Calculated elastic constant C13, elastic constant C33 and formation energy of crystals of space group R3m

The table below collects the elastic constant C13, elastic constant C33 and formation energy for 20 crystals of space group R3m. Every value comes from a PET-MAD-S 1.6 calculation carried out in UPET.

| crystal | C13 (GPa) | C33 (GPa) | formation energy (eV/atom) |
|---|---|---|---|
| LiSbS2 | 11.6 | 28.44 | -0.65 |
| BaSnNCl | 12.5 | 28.91 | -0.95 |
| Mg2AsBr | 11.1 | 43.25 | -0.95 |
| K2Ga3Cd3 | 19.9 | 68.76 | 0.10 |
| Mg3ZnTe3Se | 25.2 | 72.02 | -1.03 |
| In2TeC | 28.6 | 99.49 | 0.34 |
| In5SbAsP3 | 34.8 | 108.23 | -0.32 |
| Ga2In2SbP3 | 35.3 | 130.35 | -0.29 |
| Al7As5P2 | 34.3 | 144.43 | -0.64 |
| Al7InP8 | 38.6 | 158.46 | -0.68 |
| Al2GaInBP5 | 42.8 | 198.67 | -0.36 |
| AlGa4As3N2 | 53.8 | 214.39 | -0.30 |
| ZrNbC | 74.2 | 218.71 | -0.63 |
| HfTiC | 53.6 | 249.44 | -0.73 |
| HfTaSiC | 153.1 | 262.94 | -0.68 |
| TiNbC | 100.9 | 279.71 | -0.70 |
| Ti2Pt2SiGe | 112.2 | 281.12 | -1.01 |
| Hf2Si3C5 | 94.5 | 356.99 | -0.17 |
| TaMoSiC | 168.2 | 382.24 | -0.30 |
| Zr2Hf2C3N | 122.8 | 406.27 | -1.36 |

No clear trend connects the formation energy with the elastic constant C33 here.